## Computed degree of spin polarisation near the Fermi level, density of states near the Fermi level and maximum atomic spin moment of crystals that contain chromium

The following 13 crystals that contain chromium were calculated with PBEsol in FLEUR, and the table reports their degree of spin polarisation near the Fermi level, density of states near the Fermi level and maximum atomic spin moment. Before these calculations, all structures were relaxed with PBE. The mean atomic mass requires no calculation beyond the chemical formula of each crystal.

```
crystal     structure  degree of spin polarisation (%)  DOS within 0.2 eV of the Fermi level (states/eV per atom)  max. spin moment of an atom (μB)  mean atomic mass (u)
Cr3Se4           C2/m                               72                                                       0.34                             3.231                    67
BaCrSb2        I4/mmm                               71                                                       0.53                             3.619                   108
HfCr2CN2         P3m1                               47                                                       0.56                             2.362                    54
CrB2           P6/mmm                               46                                                       0.77                             0.947                    25
NbCr3N4        P4/mmm                               44                                                       0.66                             2.361                    38
HfCrN2          P-3m1                               32                                                       0.33                             2.262                    65
CrAu4            I4/m                               31                                                       0.52                             3.574                   168
CrNi6Mo          Pmm2                               24                                                       1.07                             1.492                    63
Mn3CrGe4           R3                               22                                                       0.76                             2.002                    63
CrFeNi3Pt3      P-4m2                               21                                                       1.17                             3.097                   109
CrH2         fluorite                               17                                                       0.60                             0.819                    18
CrSi2        fluorite                                9                                                       0.73                             2.299                    36
TiCrSe2         P-3m1                                4                                                       0.64                             3.280                    64
```

The maximum atomic spin moments range from 0.819 μB for CrH2 to 3.619 μB for BaCrSb2. A higher mean atomic mass usually goes with a larger maximum atomic spin moment in this table. A case that does not fit is the comparison of HfCrN2 (mean atomic mass 65 u, maximum atomic spin moment 2.262 μB) with HfCr2CN2 (mean atomic mass 54 u, maximum atomic spin moment 2.362 μB), where the higher mean atomic mass is accompanied by a smaller maximum atomic spin moment. Another exception concerns CrNi6Mo and CrSi2. Although the mean atomic mass of CrNi6Mo (63 u) is higher than that of CrSi2 (36 u), the maximum atomic spin moment of CrNi6Mo (1.492 μB) is smaller than that of CrSi2 (2.299 μB).